### Crystals that contain aluminium: Fermi velocity and density

This file covers 11 crystals that contain aluminium. Their Fermi velocity and density are results of calculations with LDA in GPAW, not measured values. Mean atomic masses are included for reference. They follow from the formula of each crystal.

<table>
<tr><th>crystal</th><th>structure</th><th>mean Fermi velocity (×10⁵ m/s)</th><th>density (g/cm³)</th><th>mean atomic mass (u)</th></tr>
<tr><td>AlCoPt</td><td>half-Heusler</td><td>2.261</td><td>10.078</td><td>94</td></tr>
<tr><td>TaMnAlNi</td><td>F-43m</td><td>2.998</td><td>10.572</td><td>80</td></tr>
<tr><td>NbAlCu2</td><td>Heusler</td><td>3.038</td><td>7.650</td><td>62</td></tr>
<tr><td>ZrAlPd2</td><td>Heusler</td><td>4.308</td><td>8.659</td><td>83</td></tr>
<tr><td>AlRu</td><td>R-3m</td><td>4.380</td><td>7.881</td><td>64</td></tr>
<tr><td>AlNi2Cu</td><td>P4/mmm</td><td>4.747</td><td>7.996</td><td>52</td></tr>
<tr><td>AlGaNiRu</td><td>P4mm</td><td>5.399</td><td>8.660</td><td>64</td></tr>
<tr><td>AlNi2Ag</td><td>Heusler</td><td>5.479</td><td>8.562</td><td>63</td></tr>
<tr><td>LiAl2Rh</td><td>Heusler</td><td>8.219</td><td>5.185</td><td>41</td></tr>
<tr><td>AlCu</td><td>CsCl type</td><td>9.003</td><td>6.001</td><td>45</td></tr>
<tr><td>AlCu3</td><td>Cu3Au type</td><td>10.796</td><td>7.803</td><td>54</td></tr>
</table>

Of the crystals listed, TaMnAlNi has the highest density (10.572 g/cm³) and LiAl2Rh the lowest (5.185 g/cm³). A higher mean atomic mass goes, for most of the crystals, with a higher density.

One case that departs from this is NbAlCu2, whose mean atomic mass of 62 u exceeds the 52 u of AlNi2Cu, while its density of 7.650 g/cm³ is lower than the 7.996 g/cm³ of AlNi2Cu. Density is the mean atomic mass divided by the volume per atom. For NbAlCu2 the volume per atom is 13.402 Å³ and for AlNi2Cu it is 10.795 Å³, and this larger volume makes NbAlCu2 less dense than AlNi2Cu despite its heavier atoms. Averaged over the 4 crystals that contain nickel, the density is 8.947 g/cm³, while the remaining crystals average 7.608 g/cm³.